Using Quantum ESPRESSO and PBEsol, we calculated the minimum direct gap and surface energy for 12 films that contain selenium, and the table shows the results.

```json
[
  {"crystal": "Hg2TeSe(11-20)", "crystal structure": "R3m", "film": "11.2 Å", "minimum direct gap (eV)": 0.28, "surface energy (J/m²)": 0.17},
  {"crystal": "Cd2Hg3Te3Se2(100)", "crystal structure": "Imm2", "film": "6.8 Å", "minimum direct gap (eV)": 0.80, "surface energy (J/m²)": 0.24},
  {"crystal": "GeSnSeS(110)", "crystal structure": "Pmc2_1", "film": "14.6 Å", "minimum direct gap (eV)": 0.96, "surface energy (J/m²)": 0.32},
  {"crystal": "CdHgSeS(11-20)", "crystal structure": "R3m", "film": "8.5 Å", "minimum direct gap (eV)": 0.97, "surface energy (J/m²)": 0.27},
  {"crystal": "Hg2SeS(010)", "crystal structure": "Cm", "film": "6.4 Å", "minimum direct gap (eV)": 1.18, "surface energy (J/m²)": 0.19},
  {"crystal": "Zn2HgTe2Se(11-20)", "crystal structure": "P3m1", "film": "8.6 Å", "minimum direct gap (eV)": 1.25, "surface energy (J/m²)": 0.18},
  {"crystal": "SnPbSe2(11-20)", "crystal structure": "R-3m", "film": "4.3 Å", "minimum direct gap (eV)": 1.36, "surface energy (J/m²)": 0.25},
  {"crystal": "CdSe(10-10)", "crystal structure": "wurtzite", "film": "3.7 Å", "minimum direct gap (eV)": 1.71, "surface energy (J/m²)": 0.27},
  {"crystal": "MgZn2Se3(010)", "crystal structure": "Imm2", "film": "12.2 Å", "minimum direct gap (eV)": 1.96, "surface energy (J/m²)": 0.41},
  {"crystal": "MgCdSe2(11-20)", "crystal structure": "R3m", "film": "6.4 Å", "minimum direct gap (eV)": 1.98, "surface energy (J/m²)": 0.45},
  {"crystal": "CaSe(001)", "crystal structure": "rock salt", "film": "14.7 Å", "minimum direct gap (eV)": 2.00, "surface energy (J/m²)": 0.43},
  {"crystal": "Mg5SeS4(11-20)", "crystal structure": "R3m", "film": "8.1 Å", "minimum direct gap (eV)": 3.00, "surface energy (J/m²)": 0.59}
]
```

Of all the crystals here, Mg5SeS4(11-20) has the largest minimum direct gap (3.00 eV) and Hg2TeSe(11-20) the smallest (0.28 eV). The surface energy generally follows the minimum direct gap. Crystals with a larger minimum direct gap mostly show a higher surface energy, even if not all of them do. Zn2HgTe2Se(11-20) and GeSnSeS(110) go against this trend. Zn2HgTe2Se(11-20) has the larger minimum direct gap (1.25 eV against 0.96 eV), yet its surface energy is lower, at 0.18 J/m² against 0.32 J/m². Split the table in two. The 3 crystals that contain magnesium average 2.31 eV in minimum direct gap, the others 1.17 eV.